The table listed the density and mean nearest-neighbour distance of 11 crystals that contain indium, calculated with SevenNet-0+D3(BJ) in SevenNet 0.13.0. The column of mean atomic masses was obtained from the formulas, not from the calculations.

| crystal | mean atomic mass (u) | density (g/cm³) | mean nearest-neighbour distance (Å) |
|---|---|---|---|
| Y2AlIn2N5 (R-3m) | 50 | 6.7 | 2.288 |
| GaInN2 (R3m) | 53 | 6.5 | 2.004 |
| ScIn2Cu3O6 (C2/m) | 47 | 5.7 | 1.922 |
| In4Se3S3 (P2/m) | 79 | 5.5 | 2.614 |
| GaIn3As4 (P-43m) | 89 | 5.5 | 2.547 |
| Y2GaInN4 (P-42m) | 52 | 5.4 | 2.102 |
| ZnIn2Se4 (I-4) | 87 | 5.4 | 2.521 |
| In2AsP (Pmn2_1) | 84 | 5.2 | 2.566 |
| GaInSeS (P-6m2) | 74 | 4.8 | 2.516 |
| AlGaIn2P4 (R3m) | 56 | 4.1 | 2.415 |
| Al2Ga2InP5 (Imm2) | 46 | 3.6 | 2.379 |

The largest mean nearest-neighbour distance was calculated for In4Se3S3, at 2.614 Å, and the smallest mean nearest-neighbour distance for ScIn2Cu3O6, at 1.922 Å. A higher mean atomic mass mostly went together with a larger mean nearest-neighbour distance. An exception was GaInN2: its mean atomic mass of 53 u was higher than the 46 u of Al2Ga2InP5, yet its mean nearest-neighbour distance, 2.004 Å, was smaller than that of Al2Ga2InP5, 2.379 Å.